**Crystals of space group Pmm2 that contain tin and their lattice parameter a, formation energy and lattice parameter b**

Here you find calculated lattice parameter a, formation energy and lattice parameter b for 6 crystals of space group Pmm2 that contain tin. The method is AM05, and the program is SIESTA. The mean atomic mass does not come from the calculations. You can get it from the formula alone.

```
crystal,a (Å),formation energy (eV/atom),b (Å),mean atomic mass (u)
Ba2Hf4SnPbO12,5.840,-3.102,8.249,75.33
TaRuSn2O6,4.009,-1.612,7.979,61.54
Ag3Pd3Sn2,4.643,-0.248,5.847,110.04
Cu3Ag3Sn2,4.540,0.061,5.776,93.96
Ni3Ag3Sn2,4.460,0.083,5.710,92.14
Cu6SiSn,4.147,-0.045,5.477,66.01
```

As a rule, a higher formation energy comes with a smaller lattice parameter b. There may be exceptions. Not all crystals follow it. Cu3Ag3Sn2 has a higher formation energy than Cu6SiSn, 0.061 eV/atom versus -0.045 eV/atom. Its lattice parameter b, however, is larger: 5.776 Å versus 5.477 Å. 3 crystals in the table contain silver. Their mean lattice parameter b is 5.778 Å. For the others, the mean is 7.235 Å. The lattice parameter b is largest for Ba2Hf4SnPbO12 (8.249 Å) and smallest for Cu6SiSn (5.477 Å).